For 9 crystals that contain oxygen, the table shows the minimum direct gaps. These were obtained from HSE03 calculations in the unnamed plane-wave code. These calculations start from structures relaxed with LDA. Unlike the other columns, the mean atomic mass comes from the formula alone.

| crystal | structure | minimum direct gap (eV) | mean atomic mass (u) |
|---|---|---|---|
| BaSrHf2O6 | R3m | 5.11 | 68 |
| ZrHf3O8 | Cmmm | 5.30 | 63 |
| In2O3 | R-3c | 2.71 | 56 |
| Ta3VO10 | Pm | 2.93 | 54 |
| BaSrZr2O6 | R3m | 4.70 | 50 |
| BaSrTi2O6 | R3m | 3.30 | 42 |
| ZrTi3O8 | Cmmm | 3.47 | 30 |
| Sc2O3 | R-3c | 6.02 | 28 |
| LiTiPO5 | Pnma | 4.99 | 21 |

No clear link between the minimum direct gap and the mean atomic mass can be seen here.